# Calculated birefringence and Debye temperature for crystals of 5 elements

Here are 11 crystals of 5 elements with their birefringence and Debye temperature. The values come from PBE calculations run in VASP.

| crystal | structure | birefringence, extraordinary less ordinary index | elastic Debye temperature (K) |
|---|---|---|---|
| BaSr2TiSn2O9 | P-3m1 | -0.01 | 533.8 |
| NaLiMgC2O6 | R3 | -0.17 | 524.2 |
| BaNa2MgN2O8 | P-3 | -0.01 | 474.9 |
| CsKGaAgF6 | F-43m | 0.00 | 190.9 |
| BaSrZrTiO6 | F-43m | 0.00 | 565.5 |
| LaYScAlO6 | R3 | -0.10 | 563.7 |
| CsRbK2I2Br2 | I-4m2 | -0.01 | 119.2 |
| MgZnSiGeO6 | R3 | -0.05 | 624.6 |
| LaScAlBiO6 | R3 | -0.30 | 399.9 |
| BaTiAlBO6 | R3 | -0.19 | 342.5 |
| BaSrLiReO6 | F-43m | 0.00 | 372.7 |

MgZnSiGeO6 has the highest Debye temperature in the table at 624.6 K, and CsRbK2I2Br2 the lowest at 119.2 K. Birefringence and Debye temperature don't follow each other in any obvious way here. Mean Debye temperature: 541.2 K for the 3 crystals that contain magnesium, 386.0 K for all others.